The table below lists the minimum optical phonon frequency, mean nearest-neighbour distance and elastic constant C12 of 14 crystals that contain nickel, as calculated with PET-OMAD-S in UPET.

```
crystal      structure  min. optical phonon at Γ (cm⁻¹)  mean nearest-neighbour distance (Å)  C12 (GPa)
NiBiO3             R3c                               95                                2.014      147.7
ZrGaNi2        Heusler                              102                                2.612      137.1
LuNi2      cubic Laves                              107                                2.610      103.8
CaNi2P2         I4/mmm                              127                                2.397       57.5
TaGaNi2        Heusler                              136                                2.557      191.7
NiW3        Cu3Au type                              137                                2.732      213.1
HfNi2Si2        I4/mmm                              142                                2.368      125.1
YNiBi     half-Heusler                              148                                2.767       41.7
LiNi2Sn        Heusler                              154                                2.562      122.3
Co3NiSi4            R3                              180                                2.302      145.5
NiRu            P4/mmm                              197                                2.564      216.0
Al3Ni2           P-3m1                              200                                2.420       82.3
HfNiSi    half-Heusler                              242                                2.481       97.3
MgNiO3             R-3                              260                                1.889      133.3
```

Ordering the crystals by minimum optical phonon frequency does not bring any evident order to their elastic constant C12. The highest elastic constant C12 in the table belongs to NiRu, at 216.0 GPa, and the lowest to YNiBi, at 41.7 GPa.